This screening covered 10 crystals that contain ruthenium. Their mean nearest-neighbour distance, maximum atomic spin moment and density were computed with PBE in VASP and are collected in the table. Unlike the other columns, the mean atomic mass comes from the formula alone, not from the calculations.

```
crystal	structure	mean atomic mass (u)	mean nearest-neighbour distance (Å)	max. spin moment of an atom (μB)	density (g/cm³)
BaSrZrRuO6	Cm	51.3	2.1724	1.4	6.16
La2VRuO6	P4/mmm	52.6	2.1061	1.3	7.11
BaSrHfRuO6	F-43m	60.1	2.1876	1.4	7.36
TiRu2BiO6	R3	55.5	2.0292	0.5	7.68
AlCoRu	I4mm	62.3	2.5251	1.4	8.09
FeCo3Ni3Ru	Pmm2	63.7	2.5046	2.8	9.27
Co5CuRu	P-6m2	65.6	2.4867	1.7	9.45
CoNi2Ru	Cc	69.3	2.5024	1.6	9.83
Co2NiRu3	P-3m1	80.0	2.4413	1.1	10.65
Zn2FeRu3Pb2	I4mm	113.0	2.6616	2.6	11.52
```

Crystals with a larger maximum atomic spin moment tend to have a larger mean nearest-neighbour distance as well, though not without exceptions. The trend has exceptions. Co5CuRu has a larger maximum atomic spin moment than AlCoRu (1.7 μB against 1.4 μB), yet its mean nearest-neighbour distance, 2.4867 Å, is smaller than that of AlCoRu, 2.5251 Å. The same kind of exception appears for BaSrZrRuO6 and Co2NiRu3. With 1.4 μB, BaSrZrRuO6 has a larger maximum atomic spin moment than Co2NiRu3, which has 1.1 μB. Even so, the mean nearest-neighbour distance of BaSrZrRuO6 (2.1724 Å) is smaller than that of Co2NiRu3 (2.4413 Å). Mean maximum atomic spin moment: 1.1 μB for the 4 crystals that contain oxygen, 1.9 μB for all others. TiRu2BiO6 and FeCo3Ni3Ru mark the lower and upper limits of the maximum atomic spin moment, with 0.5 μB and 2.8 μB respectively.